Films that contain silver, with calculated mean nearest-neighbour distance and surface energy

This entry gives mean nearest-neighbour distance and surface energy for 8 films that contain silver. The values come from PET-MAD-S 1.6 calculations in UPET.

```
crystal         crystal structure    film  mean nearest-neighbour distance (Å)  surface energy (J/m²)
LaMgAg2(110)              Heusler   7.6 Å                               3.0078                    0.8
Zr4AgAu(110)               P4/mmm   9.2 Å                               2.9259                    1.8
ZnAgPt2(110)               P4/mmm   8.1 Å                               2.6405                    1.6
LiAg3Cl4(100)                C2/m   6.4 Å                               2.5036                    0.4
AgBiS(010)                   Pnma   6.6 Å                               2.4667                    0.3
CuAgBr2(11-20)                R3m   4.2 Å                               2.4266                    0.1
Li4AgCl5(100)              I4/mmm   3.7 Å                               2.3533                    0.3
GaAgBrN(11-20)                R3m  10.0 Å                               2.0980                    0.3
```

Mean nearest-neighbour distance ranges from 2.0980 Å for GaAgBrN(11-20) to 3.0078 Å for LaMgAg2(110). Surface energy and mean nearest-neighbour distance tend to rise together. Where the surface energy is higher, the mean nearest-neighbour distance is mostly larger. An example that breaks the trend is GaAgBrN(11-20), whose surface energy of 0.3 J/m² is higher than the 0.1 J/m² of CuAgBr2(11-20), but whose mean nearest-neighbour distance of 2.0980 Å is smaller than the 2.4266 Å of CuAgBr2(11-20).